We calculated the density of states near the Fermi level and maximum atomic spin moment of 7 crystals that contain silicon with vdW-DF-cx, using VASP, and collected the results in the table below. Mean atomic masses were taken from the formulas rather than calculated.

| crystal | structure | DOS within 0.2 eV of the Fermi level (states/eV per atom) | mean atomic mass (u) | max. spin moment of an atom (μB) |
|---|---|---|---|---|
| V2CoNi2Si4 | P3m1 | 0.6 | 43.4 | 0.6 |
| VCo2Si | Heusler | 1.2 | 49.2 | 0.9 |
| CrCo2Si | Heusler | 0.6 | 49.5 | 2.0 |
| MnCo2Si | Heusler | 0.3 | 50.2 | 2.9 |
| Co2MoSi | Heusler | 1.7 | 60.5 | 0.6 |
| MnCoRuSi | F-43m | 0.5 | 60.8 | 2.9 |
| Co2WSi | Heusler | 1.4 | 82.4 | 0.3 |

On the whole, the density of states near the Fermi level drops as the maximum atomic spin moment rises, though not in every case. Compare VCo2Si and V2CoNi2Si4. The maximum atomic spin moment is 0.9 μB for VCo2Si and 0.6 μB for V2CoNi2Si4, so VCo2Si has the larger maximum atomic spin moment. Still, its density of states near the Fermi level of 1.2 states/eV per atom is higher than the 0.6 states/eV per atom of V2CoNi2Si4.